Crystals of space group P4/mmm that contain platinum: degree of spin polarisation near the Fermi level and density

For 11 crystals of space group P4/mmm that contain platinum, the degree of spin polarisation near the Fermi level and density were calculated with PBEsol in VASP and are given in the table.

| crystal | degree of spin polarisation (%) | density (g/cm³) |
|---|---|---|
| Co6PtRuC2 | 19 | 10.78 |
| FeCo2Pt | 45 | 12.85 |
| Fe5Ni4Pt | 46 | 10.34 |
| Fe2PdPt | 48 | 12.93 |
| Fe5Co2PdPt2 | 53 | 11.99 |
| Fe2Ni5Pt | 60 | 11.04 |
| CoNi2Cu4Pt | 64 | 11.27 |
| Fe3NiPt2 | 68 | 13.33 |
| CoNi6Pt | 70 | 11.39 |
| Ni5Pd2Pt | 71 | 11.99 |
| Mn4Co3Pt | 77 | 10.27 |

The highest density in the table belongs to Fe3NiPt2 (13.33 g/cm³), the lowest to Mn4Co3Pt (10.27 g/cm³). Here degree of spin polarisation near the Fermi level and density vary without a clear connection.